For 9 crystals with the cubic Laves structure, maximum zone-centre phonon frequency without LO shift, lattice parameter a and minimum optical phonon frequency were calculated with PBE, using the unnamed code. The results are tabulated below.

```
crystal  max. phonon at Γ, no LO shift (cm⁻¹)  a (Å)  min. optical phonon at Γ (cm⁻¹)
HfW2                                    262.7  7.619                           127.95
CaRh2                                   250.6  7.563                            90.04
LaNi2                                   209.3  7.376                            97.20
HfTa2                                   226.8  7.843                           -28.30
NaAu2                                   190.4  7.940                            55.23
HfMo2                                   329.4  7.571                           138.06
MgZn2                                   264.4  7.375                            70.00
HfNi2                                   341.5  6.932                            84.77
HfCr2                                   344.3  7.092                           159.79
```

A larger lattice parameter a generally goes with a lower maximum zone-centre phonon frequency without LO shift, though not in every case. An exception: HfW2 has a larger lattice parameter a than LaNi2 (7.619 Å, 7.376 Å), while its maximum zone-centre phonon frequency without LO shift of 262.7 cm⁻¹ is higher than the 209.3 cm⁻¹ of LaNi2. Lattice parameter a ranges from 6.932 Å for HfNi2 to 7.940 Å for NaAu2. Replacing one element by the next heavier one in its group raises lattice parameter a each time: HfCr2 7.092 Å, HfMo2 7.571 Å, HfW2 7.619 Å. Read a negative number in the phonon table as an imaginary frequency. A mode of this kind shows that the structure is not stable in this arrangement.